## Calculated elastic constant C44, elastic constant C12 and Young's modulus for crystals that contain silicon

This table covers 15 crystals that contain silicon. Their elastic constant C44, elastic constant C12 and Young's modulus come from PET-OMat-S calculations run in UPET 0.3.1.

| crystal | structure | C44 (GPa) | C12 (GPa) | Young's modulus (GPa) |
|---|---|---|---|---|
| SiSn2Pb5 | P3m1 | 9.29 | 26.1 | 22.10 |
| Si3Sb4 | P31c | 11.49 | 25.4 | 37.94 |
| Ta2SiC | R-3m | 17.01 | 141.5 | 90.49 |
| PdRuSi4 | R-3m | 20.55 | 136.5 | 50.19 |
| V2NiMoSi2 | R3m | 27.16 | 158.4 | 95.56 |
| AlCuSiSe4 | I-4 | 36.11 | 28.1 | 67.17 |
| VCo2Si2 | I4/mmm | 47.64 | 167.7 | 165.53 |
| Fe3SiSn | R3m | 48.40 | 101.4 | 149.14 |
| MgSiN2 | P3m1 | 65.20 | 96.9 | 213.36 |
| Ru2SiGe | P4/mmm | 69.02 | 117.4 | 253.39 |
| TiPdSi | half-Heusler | 77.94 | 124.3 | 161.29 |
| Fe2Ni2Pd5Si | P4/mmm | 81.75 | 102.2 | 149.47 |
| CrCo3Si4 | R3 | 105.94 | 116.2 | 260.91 |
| Hf2TaSiC2 | P3m1 | 145.36 | 109.8 | 304.18 |
| NbMoSiC | P3m1 | 150.56 | 170.9 | 249.20 |

Crystals with a higher elastic constant C44 mostly have a higher Young's modulus as well. The tendency fails for Fe2Ni2Pd5Si and MgSiN2. Although Fe2Ni2Pd5Si has the higher elastic constant C44, 81.75 GPa against 65.20 GPa, its Young's modulus of 149.47 GPa is lower than the 213.36 GPa of MgSiN2. Of all entries, Hf2TaSiC2 reaches the highest Young's modulus (304.18 GPa) and SiSn2Pb5 the lowest (22.10 GPa).